Values of mean nearest-neighbour distance, density and formation energy are given for 11 crystals that contain zinc. They were obtained from PET-MAD-S 1.6 calculations run in UPET. Mean atomic masses are derived from the formulas, not from the calculations.

| crystal | structure | mean atomic mass (u) | mean nearest-neighbour distance (Å) | density (g/cm³) | formation energy (eV/atom) |
|---|---|---|---|---|---|
| Zn3As2S2Cl8 | C2/m | 46 | 2.34 | 2.8 | −0.838 |
| MgZnTeSe | Pmm2 | 74 | 2.56 | 4.5 | −0.971 |
| CdZnS2 | P3m1 | 60 | 2.39 | 4.5 | −0.894 |
| Zn4Se3S | Cm | 66 | 2.40 | 5.0 | −0.898 |
| ZnAl | R-3m | 46 | 2.73 | 5.1 | 0.023 |
| Ti2ZnCdSe2C2 | Pmm2 | 57 | 2.16 | 5.1 | −0.301 |
| ZrZnCu2Se3S | P1 | 69 | 2.36 | 5.2 | −0.815 |
| LaZnAgAs2 | P3m1 | 92 | 2.69 | 6.7 | −0.808 |
| Zn2Pb3Te4Se | C2/m | 134 | 2.74 | 6.9 | −0.451 |
| Y2Zn8InAg | Pmmm | 77 | 2.65 | 7.2 | −0.338 |
| ZnHg3Te4 | Cmmm | 147 | 2.89 | 8.9 | −0.108 |

The table shows a broad positive relation between mean nearest-neighbour distance and mean atomic mass: a larger mean nearest-neighbour distance usually accompanies a higher mean atomic mass. The trend does not hold for ZnAl relative to ZrZnCu2Se3S: mean nearest-neighbour distance 2.73 Å against 2.36 Å, mean atomic mass 46 u against 69 u. The crystal with the larger mean nearest-neighbour distance thus has the lower mean atomic mass. The mean nearest-neighbour distance ranges from 2.16 Å for Ti2ZnCdSe2C2 to 2.89 Å for ZnHg3Te4.